Mean nearest-neighbour distance and minimum direct gap of films that contain germanium

The table below lists 10 films that contain germanium with their mean nearest-neighbour distance and minimum direct gap, all calculated with PBE+D3(BJ) in CP2K 2026.2.

| crystal | crystal structure | film | mean nearest-neighbour distance (Å) | minimum direct gap (eV) |
|---|---|---|---|---|
| Ge3Br(111) | – | 10 Å, H-capped, Br at the surface | 2.40 | 0.199 |
| Ge3F(111) | – | 10 Å, H-capped, F at the surface | 2.11 | 0.261 |
| Ge3N4(0001) | P6_3/m | 4.7 Å | 1.81 | 0.317 |
| Ge3Cl(111) | – | 10 Å, H-capped, Cl at the surface | 2.32 | 0.326 |
| GeSnPbC(11-20) | R3m | 8.1 Å | 2.34 | 0.334 |
| SiGeC(010) | Imm2 | 3.4 Å | 1.96 | 0.350 |
| Si2GeC(11-20) | R3m | 3.5 Å | 1.94 | 1.068 |
| GeSnO4(100) | P-42_1m | 9.2 Å | 1.92 | 1.298 |
| GeO2(0001) | P3_121 | 5.8 Å | 1.71 | 2.070 |
| Ga2SiGeO7(010) | Cm | 12.2 Å | 1.74 | 2.126 |

- The minimum direct gap and the mean nearest-neighbour distance tend to move in opposite directions in this table.
- Compare SiGeC(010) with Ge3N4(0001): at 0.350 eV against 0.317 eV, the minimum direct gap of SiGeC(010) is larger, while its mean nearest-neighbour distance of 1.96 Å is larger than the 1.81 Å of Ge3N4(0001).
- The extremes of the minimum direct gap are Ga2SiGeO7(010) at 2.126 eV and Ge3Br(111) at 0.199 eV.
- The mean minimum direct gap is 1.831 eV among the 3 crystals that contain oxygen and 0.408 eV among the others.